## Crystals of three elements: elastic constant C12, Young's modulus and elastic constant C44

Listed here are 12 crystals of three elements together with their elastic constant C12, Young's modulus and elastic constant C44, each calculated with PET-OMat-S in UPET 0.3.1.

| crystal | C12 (GPa) | Young's modulus (GPa) | C44 (GPa) |
|---|---|---|---|
| NaPtGe3 (I4mm) | 55 | 37.14 | 15.6 |
| YTi2Si2 (P-3m1) | 72 | 77.59 | 47.8 |
| Zr3Hf2Pb (P-6m2) | 74 | 113.84 | 39.6 |
| Fe6PtGe (P4/mmm) | 120 | 121.98 | 91.0 |
| LaIn2N3 (P-3m1) | 102 | 146.69 | 52.9 |
| NiAgRh2 (I4/mmm) | 165 | 163.37 | 84.4 |
| Mn3RuTe8 (R-3) | 57 | 169.31 | 73.7 |
| AlIn3N4 (P-43m) | 106 | 178.89 | 97.2 |
| CoPdB2 (I-4m2) | 177 | 199.97 | 94.6 |
| Ta2VOs (Heusler) | 167 | 248.80 | 83.2 |
| TaAlRu2 (Heusler) | 149 | 310.42 | 118.6 |
| Nb4VN5 (P-6m2) | 172 | 505.30 | 184.5 |

In most cases, a crystal with a higher elastic constant C44 also has a higher Young's modulus. Fe6PtGe and Mn3RuTe8 run against this tendency. Fe6PtGe has the higher elastic constant C44 of the two (91.0 GPa against 73.7 GPa), yet its Young's modulus is lower (121.98 GPa against 169.31 GPa).

The Young's modulus ranges from 37.14 GPa for NaPtGe3 to 505.30 GPa for Nb4VN5. For the 3 entries that contain nitrogen, the Young's modulus averages 276.96 GPa. The remaining entries average 160.27 GPa.